Calculated values for crystals with the cubic perovskite structure, density and lattice parameter a

The following table gives calculated density and lattice parameter a for 9 crystals with the cubic perovskite structure. The calculations used PET-OMat-S and were carried out in UPET.

\begin{tabular}{lrr}
\hline
crystal & density (g/cm³) & a (Å) \\
\hline
KSrH3 & 2.182 & 4.6217 \\
KCaF3 & 2.515 & 4.4801 \\
YFeS3 & 4.353 & 4.5129 \\
RbCdF3 & 4.638 & 4.5022 \\
YScO3 & 4.655 & 4.0181 \\
SrVO3 & 5.184 & 3.9095 \\
YCoO3 & 6.298 & 3.7237 \\
BaNbO3 & 6.455 & 4.1521 \\
PbZrO3 & 7.839 & 4.1867 \\
\hline
\end{tabular}

Sorting by lattice parameter a and by density gives broadly opposite orders, since crystals with a larger lattice parameter a tend to have a lower density. A counterexample: PbZrO3 (lattice parameter a 4.1867 Å, density 7.839 g/cm³) and SrVO3 (lattice parameter a 3.9095 Å, density 5.184 g/cm³). The lattice parameter a of PbZrO3 is larger, yet its density is higher. Group the rows into the 5 crystals that contain oxygen and the rest. The first group has a mean lattice parameter a of 3.9980 Å, the second a mean of 4.5292 Å.